## Calculated Young's modulus, elastic constant C12, lattice parameter a and elastic constant C44 across crystals of the CsCl type

Below are 14 crystals of the CsCl type. For each one the table gives the Young's modulus, elastic constant C12, lattice parameter a and elastic constant C44, as calculated with PET-MAD-S 1.6 in UPET.

| crystal | Young's modulus (GPa) | C12 (GPa) | a (Å) | C44 (GPa) |
|---|---|---|---|---|
| CsBr | 23.8 | 6 | 4.32 | 8.60 |
| LiSc | 58.9 | 46 | 3.49 | 30.37 |
| YCu | 85.1 | 47 | 3.46 | 31.12 |
| LaAg | 23.7 | 49 | 3.80 | 16.44 |
| TiRu | 256.1 | 55 | 3.07 | 73.41 |
| HfRu | 217.0 | 67 | 3.24 | 65.66 |
| CdAg | 42.3 | 74 | 3.35 | 43.81 |
| ScRu | 143.5 | 75 | 3.19 | 42.08 |
| CdCu | 78.1 | 89 | 3.16 | 61.18 |
| NbMo | 161.0 | 91 | 3.23 | 46.91 |
| CdAu | 38.3 | 99 | 3.35 | 35.22 |
| AlNi | 189.4 | 124 | 2.86 | 131.01 |
| ZnPd | 73.8 | 132 | 3.03 | 80.72 |
| OsSi | 356.2 | 167 | 2.93 | 142.55 |

Of all entries, OsSi has the highest Young's modulus at 356.2 GPa, and LaAg has the lowest Young's modulus at 23.7 GPa. In most cases, the crystals with a higher elastic constant C44 also show a higher Young's modulus.

Exceptions exist. Take ZnPd: its elastic constant C44, 80.72 GPa, is higher than that of NbMo, 46.91 GPa. Yet its Young's modulus, 73.8 GPa, is lower than that of NbMo, 161.0 GPa. The series CdCu 78.1 GPa, CdAg 42.3 GPa, CdAu 38.3 GPa swaps a single element for the next one down the same group, and the Young's modulus goes down each time. Splitting the table, the 3 entries that contain ruthenium come out at a mean Young's modulus of 205.5 GPa, compared with 102.8 GPa for the remainder.